### A table of density, minimum optical phonon frequency, lattice parameter a and formation energy for crystals with the Heusler structure

Here we summarize PBEsol calculations in VASP of the density, minimum optical phonon frequency, lattice parameter a and formation energy for 10 crystals with the Heusler structure.

| crystal | density (g/cm³) | min. optical phonon at Γ (cm⁻¹) | a (Å) | formation energy (eV/atom) |
|---|---|---|---|---|
| MnAg2Si | 8.045 | 118 | 6.27 | 0.270 |
| LiRuPb2 | 11.552 | 100 | 6.70 | 0.121 |
| InFeCo2 | 9.410 | 180 | 5.88 | 0.064 |
| Ta2ZnMo | 13.467 | 118 | 6.37 | 0.058 |
| TiNbAl2 | 5.035 | 155 | 6.36 | -0.148 |
| Li2CdSi | 4.186 | 126 | 6.26 | -0.162 |
| TiNi2Cu | 8.083 | 170 | 5.73 | -0.300 |
| AlCu2Pt | 11.173 | 165 | 5.92 | -0.360 |
| ScAlAg2 | 6.922 | 99 | 6.51 | -0.368 |
| Ca2AuAs | 6.397 | 64 | 7.15 | -0.964 |

As a rule, the lattice parameter a is smaller where the minimum optical phonon frequency is higher, with some exceptions. Compare LiRuPb2 and ScAlAg2. The minimum optical phonon frequency is higher for LiRuPb2 (100 cm⁻¹ against 99 cm⁻¹), but the lattice parameter a of LiRuPb2 is larger (6.70 Å against 6.51 Å), contrary to the trend. In this table, Ca2AuAs has the largest lattice parameter a, at 7.15 Å, and TiNi2Cu the smallest, at 5.73 Å.